Films that contain germanium: electron affinity, ionisation energy and band gap

Each row is one of 9 films that contain germanium. The electron affinity, ionisation energy and band gap come from calculations with PBEsol. The program was GPAW.

```
crystal          crystal structure              film  electron affinity (eV)  ionisation energy (eV)  band gap (eV)
ZnGeN2(11-20)                 P3m1             6.4 Å                   4.865                   5.396           0.53
GeSnO4(001)                 P2_1/c             9.8 Å                   6.705                   7.561           0.86
Ag2GeS3(100)                Cmc2_1            17.5 Å                   4.716                   5.581           0.87
SiGe2(101)                I4_1/amd  11.6 Å, H-capped                   3.518                   4.416           0.90
MgGeAs2(010)                Pna2_1            12.6 Å                   4.161                   5.208           1.05
Si3GeSn2(11-20)               P3m1   8.3 Å, H-capped                   3.448                   4.588           1.14
SiGe(11-20)               wurtzite   9.8 Å, H-capped                   3.330                   4.582           1.25
Si2Ge(11-20)                  P3m1   5.9 Å, H-capped                   3.322                   4.732           1.41
Ge3Sn(010)                  P2_1/m   6.2 Å, H-capped                   3.285                   4.969           1.68
```

Compare the ionisation energy with the electron affinity. In most cases the crystal whose ionisation energy is higher also has the larger electron affinity. Ge3Sn(010) is an exception. Its ionisation energy is higher than that of SiGe2(101) (4.969 eV against 4.416 eV). Yet its electron affinity is smaller: 3.285 eV against 3.518 eV.

GeSnO4(001) has the highest ionisation energy in the table, at 7.561 eV. SiGe2(101) has the lowest ionisation energy, at 4.416 eV. The mean ionisation energy is 4.580 eV for the 4 crystals that contain silicon, and 5.743 eV for the rest.